Calculated distance to the site's neighbours and change in volume per atom for point defects in crystals that contain cobalt

This table lists the distance to the site's neighbours and change in volume per atom of 13 point defects in crystals that contain cobalt. All values were calculated with PBE in GPAW.

| crystal | crystal structure | defect | mean distance to neighbours (Å) | change in volume (%) |
|---|---|---|---|---|
| Co3O4 | Fd-3m | Fe-doped, cell of 28 atoms | 1.9420 | 0.5 |
| AlCo4CuSe8 | F-43m | 12.5% As | 2.3834 | −0.5 |
| Co3NiSi8 | Pmmm | Cu-doped, cell of 24 atoms | 2.4009 | 1.3 |
| ZrHfCo4Si4 | P4/mmm | 25% Al | 2.4059 | 3.9 |
| CoNi3Si8 | Pmmm | Cu-doped, cell of 24 atoms | 2.4094 | 1.7 |
| TiCoSi | P-62m | 11.1% Ge | 2.4988 | 0.8 |
| Co4Si3Ge | R3 | Pt-doped, cell of 32 atoms | 2.6503 | 2.0 |
| Ga3CoCu | P3m1 | Zn-doped, cell of 30 atoms | 2.6590 | 2.0 |
| CoGe | P2_13 | 6.25% Cu | 2.6768 | 0.9 |
| ZrCoBi | half-Heusler | 25% Fe | 2.7076 | 0.9 |
| Co3IrSi4 | R3 | Sb-doped, cell of 32 atoms | 2.7131 | 2.5 |
| CoAgAs4 | R-3m | 6.25% Ge | 2.7873 | −0.3 |
| Al2CoPt | P4/mmm | 25% Pd | 2.7968 | −0.2 |

Al2CoPt with 25% Pd has the largest distance to the site's neighbours in the table, at 2.7968 Å. Fe-doped Co3O4 has the smallest distance to the site's neighbours, at 1.9420 Å. Sort the crystals by the change in volume per atom, and the distance to the site's neighbours shows no clear pattern.